Listed here are the volume per atom and Debye temperature of 12 crystals that contain arsenic, each value calculated with MACE-MPA-0 in MACE.

| crystal | structure | volume per atom (Å³) | elastic Debye temperature (K) |
|---|---|---|---|
| In3As2P | Pmm2 | 28.59 | 233.21 |
| AlIn5As6 | Cm | 28.52 | 227.91 |
| AlGa2In2SbAs4 | Cm | 27.06 | 249.36 |
| Al2In3As3P2 | R3m | 25.79 | 277.54 |
| Al4SbAs3 | P-43m | 24.73 | 322.89 |
| GaAlAs2 | R3m | 23.50 | 325.92 |
| AlGa5AsP5 | Cm | 21.22 | 349.84 |
| TaNbAs4 | Cm | 18.14 | 380.29 |
| CsAsH2O4 | P2_1 | 17.05 | 177.78 |
| Ta6As5P | P-62m | 16.99 | 402.56 |
| Fe2SbAsS2 | Pc | 15.48 | 484.31 |
| MgAs2O6 | Cmmm | 10.16 | 664.61 |

In this table the largest volume per atom belongs to In3As2P, with 28.59 Å³, and the smallest volume per atom to MgAs2O6, with 10.16 Å³. I find that a larger volume per atom usually goes with a lower Debye temperature here. One deviation concerns Al2In3As3P2 and CsAsH2O4: with 25.79 Å³ against 17.05 Å³, Al2In3As3P2 has the larger volume per atom, yet its Debye temperature, 277.54 K, is higher than the 177.78 K of CsAsH2O4. Averaged over the 4 crystals that contain indium, the volume per atom is 27.49 Å³. For the rest it is 18.41 Å³. With a volume per atom of 17.05 Å³ for CsAsH2O4 and 16.99 Å³ for Ta6As5P, the two are close in volume per atom. Their Debye temperature, however, is 177.78 K and 402.56 K.